This table gathers the elastic constant C13 and Fermi velocity of 7 crystals that contain sulfur, all computed at the rev-vdW-DF2 level with VASP.

| crystal | C13 (GPa) | mean Fermi velocity (×10⁵ m/s) |
|---|---|---|
| TaS2 (CdI2 type) | 12.9 | 5.37 |
| Cu2SeS (P4mm) | 21.8 | 4.00 |
| WSeS (P3m1) | 30.2 | 3.74 |
| ReSeS (R3m) | 33.2 | 3.20 |
| VS2 (CdI2 type) | 17.5 | 3.16 |
| Ni2SeS (P4mm) | 22.4 | 3.15 |
| Fe2SeS (P4mm) | 19.7 | 2.73 |

In this table, the elastic constant C13 and the Fermi velocity show no clear relation to each other. The spread in elastic constant C13 is bounded by TaS2, at 12.9 GPa, and ReSeS, at 33.2 GPa.